### Calculated minimum optical phonon frequency and elastic constant C33 of crystals that contain zinc

Values: minimum optical phonon frequency and elastic constant C33 of 8 crystals that contain zinc, obtained from PET-OMat-S calculations run in UPET.

| crystal | min. optical phonon at Γ (cm⁻¹) | C33 (GPa) |
|---|---|---|
| Li2Zn2AsP (R3m) | 83.92 | 133 |
| Zn2TeS (R3m) | 45.33 | 99 |
| NaZn2AlTe4 (I-42m) | 39.81 | 43 |
| MnZnF4 (I4_1/a) | 28.40 | 91 |
| MgZn3CdTe5 (R3m) | 23.86 | 74 |
| ZnCd2SeS2 (P3m1) | 37.91 | 99 |
| Zn4Cd4Te7Se (P3m1) | 27.67 | 76 |
| ZrHfZn6 (I4mm) | 65.60 | 113 |

The minimum optical phonon frequency mostly rises with the elastic constant C33: a higher elastic constant C33 tends to come with a higher minimum optical phonon frequency. MnZnF4 goes against this: its elastic constant C33 is higher than that of NaZn2AlTe4 (91 GPa against 43 GPa), yet its minimum optical phonon frequency is lower (28.40 cm⁻¹ against 39.81 cm⁻¹). At the extremes of elastic constant C33 stand Li2Zn2AsP with 133 GPa and NaZn2AlTe4 with 43 GPa.